**Computed work function and surface energy for a set of films with (100) faces**

This table gives work function and surface energy for 19 films with (100) faces. The values are not measured. They were calculated with PBEsol, using VASP.

| crystal | crystal structure | film | work function (eV) | surface energy (J/m²) |
|---|---|---|---|---|
| LiFeAs(100) | P4/nmm | 5.6 Å | 4.0 | 1.4 |
| TaNb3S8(100) | Cmmm | 4.2 Å | 5.4 | 0.9 |
| Mg3Zn2O5(100) | C2/m | 8.6 Å | 5.1 | 2.7 |
| NiPtSi2(100) | Pmn2_1 | 14.0 Å | 4.9 | 1.9 |
| InNiAg(100) | I4mm | 7.9 Å | 4.3 | 1.3 |
| TiNbO4(100) | Imm2 | 5.9 Å | 3.8 | 0.4 |
| RbHg2(100) | Imma | 5.3 Å | 2.7 | 0.3 |
| Zr4P4C(100) | I4/mmm | 9.2 Å | 4.4 | 0.9 |
| VO2(100) | rutile | 11.4 Å | 5.8 | 0.7 |
| Co6Pd(100) | C2/m | 3.9 Å | 4.6 | 3.0 |
| GeSn(100) | C2/m | 10.7 Å | 4.3 | 0.6 |
| TiNiSi(100) | Pnma | 12.2 Å | 4.8 | 2.9 |
| Al2Ni(100) | C2/m | 12.8 Å | 4.5 | 1.2 |
| TaNbSe8(100) | P422 | 11.8 Å | 5.3 | 0.2 |
| TiRuO4(100) | Cmmm | 12.9 Å | 5.8 | 1.1 |
| Ni5Pd(100) | C2/m | 11.3 Å | 4.7 | 2.4 |
| Ni3Sn2(100) | Pnma | 14.1 Å | 4.5 | 1.6 |
| CoNi2Si6(100) | I4/mmm | 5.7 Å | 5.0 | 1.8 |
| IrSi(100) | Pnma | 5.5 Å | 5.3 | 2.8 |

Co6Pd(100) has the highest surface energy, 3.0 J/m². TaNbSe8(100) has the lowest, 0.2 J/m². In this table, the work function and the surface energy show no clear relation.